Calculated volume per atom, formation energy and minimum direct gap are given here for 6 crystals that contain aluminium. The method is r2SCAN, and the program is VASP. Mean atomic masses come from the chemical formula alone. Calculations of this kind do not show whether all of these crystals can be made. Some of them exist only on paper.

| crystal | structure | volume per atom (Å³) | formation energy (eV/atom) | mean atomic mass (u) | minimum direct gap (eV) |
|---|---|---|---|---|---|
| Sc5AlN6 | P4/mmm | 11.021 | -2.025 | 27.98 | 0.403 |
| AlTlH4 | I4/mcm | 11.753 | 0.069 | 39.23 | 0.290 |
| AlInCdO4 | R3m | 12.289 | -2.152 | 45.46 | 1.612 |
| LaLuAl2O6 | P4/mmm | 10.310 | -3.571 | 46.38 | 4.221 |
| AlAgSe2 | P-4m2 | 24.540 | -0.705 | 73.20 | 1.305 |
| ZrAlAgTe4 | I-4 | 34.947 | -0.539 | 105.21 | 1.518 |

The volume per atom is largest for ZrAlAgTe4 (34.947 Å³). It is smallest for LaLuAl2O6 (10.310 Å³). The table shows a tendency. As the mean atomic mass grows, the volume per atom mostly grows as well. The tendency fails for LaLuAl2O6 and AlTlH4. The mean atomic mass is 46.38 u for LaLuAl2O6 and 39.23 u for AlTlH4. The volume per atom is 10.310 Å³ for LaLuAl2O6 and 11.753 Å³ for AlTlH4, so that of LaLuAl2O6 is smaller.